This entry holds the formation energy, volume per atom and maximum atomic spin moment of 8 crystals that contain aluminium, as calculated with PBE in VASP. The mean atomic mass is fixed by the formula and is not an output of the calculations.

```
crystal        structure  mean atomic mass (u)  formation energy (eV/atom)  volume per atom (Å³)  max. spin moment of an atom (μB)
Ti8Al15Co7          Imm2                 40.01                       -0.55                  14.1                              0.00
BaMn6Al3Ni2       P6/mmm                 55.44                        0.06                  17.1                              3.50
ScCr6AlGe5         P-6m2                 57.47                       -0.21                  14.1                              0.00
VAl2Ga2Pd15       P4/mmm                 92.03                       -0.49                  14.9                              0.00
MgMn6Al2GaAs3      P-6m2                 54.03                       -0.19                  14.4                              2.18
Al8Co4Ni2PtRh     I4/mmm                 54.19                       -0.71                  12.4                              0.63
Ti8Al15Fe7          Imm2                 39.29                       -0.44                  14.2                              1.06
Mn7Cr3Al16           R3m                 37.39                       -0.15                  13.9                              1.63
```

There is a tendency for formation energy and maximum atomic spin moment to go up together, with some exceptions. The tendency does not hold for ScCr6AlGe5 and Al8Co4Ni2PtRh. Although ScCr6AlGe5 has the higher formation energy, -0.21 eV/atom compared with -0.71 eV/atom, its maximum atomic spin moment of 0.00 μB is smaller than the 0.63 μB of Al8Co4Ni2PtRh. The 3 crystals that contain manganese have a mean maximum atomic spin moment of 2.44 μB, the others one of 0.34 μB.